Comparing crystals of two elements by minimum direct gap, density and volume per atom

For 13 crystals of two elements, we calculated the minimum direct gap, density and volume per atom with PBE, using Quantum ESPRESSO 7.5, and gathered the results in the table.

| crystal | structure | minimum direct gap (eV) | density (g/cm³) | volume per atom (Å³) |
|---|---|---|---|---|
| YF3 | ReO3 type | 7.60 | 2.9 | 21.0 |
| CaF2 | Pmc2_1 | 6.67 | 2.9 | 14.7 |
| CsCl | rock salt | 4.86 | 3.2 | 44.2 |
| SrH2 | Pnma | 3.85 | 3.3 | 14.9 |
| CaS | zinc blende | 3.79 | 1.9 | 31.2 |
| ZrO2 | P2_1/c | 3.73 | 5.7 | 12.0 |
| TeO2 | P4_32_12 | 2.84 | 5.6 | 15.8 |
| Al2S3 | R-3c | 2.73 | 2.8 | 17.5 |
| BaC2 | R-3m | 2.26 | 4.6 | 19.6 |
| BaO | rock salt | 2.14 | 5.8 | 21.8 |
| Zr8O13 | R-3 | 0.80 | 5.1 | 14.7 |
| LuN | P4/nmm | 0.70 | 10.8 | 14.5 |
| In3Ru | P4_2/mnm | 0.60 | 8.0 | 23.0 |

No crystal in the table exceeds the density of LuN, at 10.8 g/cm³, and none falls below that of CaS, at 1.9 g/cm³. Here density and minimum direct gap pull in opposite directions. Where the density is higher, the minimum direct gap is usually smaller. SrH2 and Al2S3 go against this trend. SrH2 has the higher density (3.3 g/cm³ against 2.8 g/cm³), yet its minimum direct gap is larger, at 3.85 eV against 2.73 eV.